### Point defects in crystals that contain sodium: maximum gap near the Fermi level and defect formation energy

We calculated the maximum gap near the Fermi level and defect formation energy of 10 point defects in crystals that contain sodium. The method was r2SCAN. The program was VASP. The results are collected in the table below.

```json
[
  {"crystal": "K2NaAlF6", "crystal structure": "Fm-3m", "defect": "Al vacancy, cell of 39 atoms", "max. gap near the Fermi level (eV)": 5.9, "defect formation energy (eV)": 17.91},
  {"crystal": "Na3InP2O8", "crystal structure": "C2/m", "defect": "O vacancy (site 1 of 3), cell of 41 atoms", "max. gap near the Fermi level (eV)": 3.6, "defect formation energy (eV)": 4.86},
  {"crystal": "RbNaF2", "crystal structure": "R-3m", "defect": "Na interstitial, cell of 29 atoms", "max. gap near the Fermi level (eV)": 6.4, "defect formation energy (eV)": 2.64},
  {"crystal": "Na2PtC2", "crystal structure": "P-3m1", "defect": "Pt vacancy, cell of 29 atoms", "max. gap near the Fermi level (eV)": 0.6, "defect formation energy (eV)": 1.84},
  {"crystal": "NaYS2", "crystal structure": "R-3m", "defect": "Na interstitial, cell of 29 atoms", "max. gap near the Fermi level (eV)": 2.8, "defect formation energy (eV)": 1.48},
  {"crystal": "Na2SeO4", "crystal structure": "Fddd", "defect": "O vacancy, cell of 27 atoms", "max. gap near the Fermi level (eV)": 3.7, "defect formation energy (eV)": 1.47},
  {"crystal": "Na7Al3O8", "crystal structure": "P-1", "defect": "Li interstitial, cell of 37 atoms", "max. gap near the Fermi level (eV)": 3.6, "defect formation energy (eV)": 1.31},
  {"crystal": "NaSb", "crystal structure": "P2_1/c", "defect": "Sb vacancy (site 2 of 2), cell of 31 atoms", "max. gap near the Fermi level (eV)": 0.5, "defect formation energy (eV)": 1.22},
  {"crystal": "NaPSe2", "crystal structure": "C2/m", "defect": "P-on-Se antisite (4-fold site), cell of 32 atoms", "max. gap near the Fermi level (eV)": 0.5, "defect formation energy (eV)": 1.01},
  {"crystal": "NaH2N", "crystal structure": "Fddd", "defect": "Na interstitial, cell of 33 atoms", "max. gap near the Fermi level (eV)": 2.2, "defect formation energy (eV)": 0.96}
]
```

Which crystal has the highest defect formation energy? The answer is the Al vacancy in K2NaAlF6, with 17.91 eV. The lowest defect formation energy is found for the Na interstitial in NaH2N, with 0.96 eV. The maximum gap near the Fermi level and the defect formation energy tend to move together. Where the maximum gap near the Fermi level is larger, the defect formation energy is usually higher too. A few crystals may not follow this. Be careful with this trend. For the Li interstitial in Na7Al3O8, the maximum gap near the Fermi level is 3.6 eV and the defect formation energy is 1.31 eV. For the Pt vacancy in Na2PtC2, the maximum gap near the Fermi level is 0.6 eV and the defect formation energy is 1.84 eV. Here the larger maximum gap near the Fermi level comes with a defect formation energy that is lower. Two points about the defects. They carry no charge. Their energies are for atoms exchanged with the pure elements.